Summary of maximum atomic spin moments in crystals that contain iron

This table covers 12 crystals that contain iron. Their maximum atomic spin moments were calculated in VASP at the r2SCAN level. Geometries were relaxed with PBEsol before the runs reported here. Mean atomic masses come from the chemical formulas, not from the calculations. Calculations of this kind do not show whether all of these crystals can be made, and some exist only on paper.

| crystal | structure | max. spin moment of an atom (μB) | mean atomic mass (u) |
|---|---|---|---|
| MnFeC2O6 | R32 | 4.571 | 23.1 |
| MnFe2Ni5Pt4 | Pmmm | 3.807 | 103.4 |
| NaMnFeAs2 | Cmme | 2.613 | 56.7 |
| Fe3Co3Ni2 | Pmmm | 2.876 | 57.7 |
| Fe2Te3 | P-31c | 2.580 | 98.9 |
| Ta5NbFe2S12 | P321 | 0.980 | 74.7 |
| FeCoPd4 | Cm | 3.326 | 90.1 |
| CeFePO | P4/nmm | 0.536 | 60.7 |
| GaFe2AgTe4 | Aem2 | 3.296 | 100.0 |
| Fe5Co4Pd | P4/m | 3.037 | 62.1 |
| FeMo4S8 | F-43m | 3.547 | 53.5 |
| Mn2Fe3Co3 | Pmmm | 2.963 | 56.8 |

Comparing mean atomic mass with maximum atomic spin moment across the table reveals no clear pattern. In this set, the maximum atomic spin moment is largest for MnFeC2O6 (4.571 μB) and smallest for CeFePO (0.536 μB). Mean maximum atomic spin moment: 3.489 μB for the 4 crystals that contain manganese, 2.522 μB for the others.